**Effective hole mass and band gap for a set of crystals of three elements**

For 10 crystals of three elements, we calculated effective hole mass and band gap with PBE, using VASP. The results are given in the following table. The geometries were taken from an earlier relaxation with LDA.

```
crystal          hole mass (mₑ)  band gap (eV)
ZrTi3O8 (Cmmm)              2.5            2.0
AlGaO3 (R3c)                1.5            4.2
Si2GeN4 (P1)                1.5            4.0
Si9Ge3N16 (P1)              1.5            4.2
Si3Ge3N8 (Imm2)             0.8            2.3
Zr3Si5C8 (P-4)              0.7            0.4
B2PN (Cm)                   0.5            1.1
Al2AsP (P3m1)               0.4            1.5
Ga2BP3 (Cc)                 0.3            1.1
Ge5Te4S (Cm)                0.1            0.4
```

- At the upper end of the effective hole mass column stands ZrTi3O8 with 2.5 mₑ. At the lower end stands Ge5Te4S with 0.1 mₑ.
- The band gap and the effective hole mass tend to rise together: a larger band gap usually comes with a larger effective hole mass.
- Against this trend, AlGaO3 has a larger band gap than ZrTi3O8 (4.2 eV versus 2.0 eV), and still the effective hole mass of AlGaO3 is smaller: 1.5 mₑ against 2.5 mₑ.
- The comparison of Al2AsP with Zr3Si5C8 also runs against the tendency. Although the band gap of Al2AsP is larger (1.5 eV against 0.4 eV), its effective hole mass of 0.4 mₑ is smaller than the 0.7 mₑ found for Zr3Si5C8.
- If the table is split into the 3 crystals that contain phosphorus and the remainder, the mean effective hole mass is 0.4 mₑ in the first group and 1.2 mₑ in the second.